# Change in volume per atom, maximum gap near the Fermi level and substitution energy of point defects in crystals that contain oxygen: calculated values

This exercise uses calculated data for 11 point defects in crystals that contain oxygen. The table gives change in volume per atom, maximum gap near the Fermi level and substitution energy, obtained with PBEsol in VASP 6.6.1.

```
crystal     crystal structure                      defect  change in volume (%)  max. gap near the Fermi level (eV)  substitution energy (eV)
Sr2ZrSnO6                I4/m  Ba-doped, cell of 30 atoms                   1.2                                4.05                       0.2
TaNbO5                     Pm  Ti-doped, cell of 28 atoms                  −0.7                                1.80                       1.2
Na3BiO4                  P2/c  Li-doped, cell of 32 atoms                  −1.6                                2.27                      −0.3
SiCO4                  C222_1  Ga-doped, cell of 24 atoms                  12.2                                5.82                       0.2
K3GaO3                   C2/m  Sr-doped, cell of 28 atoms                   2.0                                2.47                      −0.2
Si2GeSnO8                Cmmm  In-doped, cell of 48 atoms                   2.6                                2.37                       2.7
SnO2                 P4_2/mnm   B-doped, cell of 24 atoms                  −1.1                                1.27                       2.7
ScZnAlO4                  R3m  Si-doped, cell of 28 atoms                   0.4                                2.95                       3.0
NaLiGeTeO6                 R3  In-doped, cell of 40 atoms                   3.0                                2.70                       2.9
In2O3                    R-3c  Lu-doped, cell of 30 atoms                   0.6                                1.30                      −4.7
ZrO2                   rutile   Y-doped, cell of 24 atoms                   2.5                                3.67                       2.4
```

For Si-doped ScZnAlO4 the substitution energy is 3.0 eV, the highest value in the table. For Lu-doped In2O3 it is −4.7 eV, the lowest value. Now we compare the change in volume per atom with the substitution energy. In this table, no clear relation between them can be seen.